This table records the calculated substitution energy, change in volume per atom and distance to the site's neighbours for 21 point defects in crystals that contain silicon. All calculations were done with PET-OMat-S in UPET 0.3.1.

```
crystal      crystal structure                                                             defect  substitution energy (eV)  change in volume (%)  mean distance to neighbours (Å)
SiSn7                    P-43m                                          C-doped, cell of 32 atoms                       2.6                -2.896                           2.3144
Y2Si2O7                   C2/m                                         Hf-doped, cell of 33 atoms                       1.3                -2.021                           2.1057
Si4GeC3                   Amm2                                          P-doped, cell of 32 atoms                      -1.5                -1.180                           2.1766
Si3SnC4                  P-43m                                          N-doped, cell of 32 atoms                      -1.1                -0.814                           1.9949
WSi2                    P6_222                                          V-doped, cell of 27 atoms                      -0.9                -0.711                           2.5973
SiC                zinc blende                                          N-doped, cell of 54 atoms                      -1.4                -0.548                           1.9210
Si5GeC6                   P3m1                                          N-doped, cell of 48 atoms                      -1.0                -0.489                           1.9340
MoSi2C3                   P3m1                                          P-doped, cell of 48 atoms                       0.3                -0.470                           1.8332
Si3Ge5                     R3m                                          P-doped, cell of 32 atoms                       0.2                 0.016                           2.4528
Cs3La3Si2I4                 Cc                                         Ca-doped, cell of 24 atoms                       0.1                 0.043                           3.0217
SiGe                      Imm2                                          S-doped, cell of 30 atoms                       1.1                 0.084                           2.5024
Pd6Si2Ge                 P-62m                                         Li-doped, cell of 27 atoms                      -0.1                 0.148                           2.8169
Si7Ge2C                     Cm                                         Al-doped, cell of 40 atoms                       0.7                 0.307                           2.4108
ZrTi3Si8                  Amm2                                         Ga-doped, cell of 36 atoms                       0.2                 0.419                           2.6569
CoNiSi4                 P4/mmm  Al-doped, −1% biaxial strain in the (001) plane, cell of 24 atoms                      -0.2                 0.669                           2.3714
Si2GeC                    P3m1                                          B-doped, cell of 36 atoms                      -1.2                 0.687                           2.0566
Si2Ge                     P3m1                                         Ga-doped, cell of 24 atoms                       0.3                 0.857                           2.4268
ZrBeSi                P6_3/mmc                                         Al-doped, cell of 24 atoms                       1.2                 0.891                           2.2129
Si2SnN4                     Pm                                         Ga-doped, cell of 28 atoms                       3.3                 1.764                           1.8921
Si7Sn                     P3m1                                         In-doped, cell of 32 atoms                       1.0                 2.022                           2.5482
MoSiC2                  P6_3mc                                          P-doped, cell of 32 atoms                      -0.9                 2.866                           2.3452
```

P-doped MoSiC2 gave the largest change in volume per atom of all the crystals listed (2.866 %), and C-doped SiSn7 gave the smallest change in volume per atom (-2.896 %). Comparing the change in volume per atom with the substitution energy gave no clear pattern for the crystals in the table. Each defect was neutral, and its energy was calculated for exchange of atoms with the pure elements.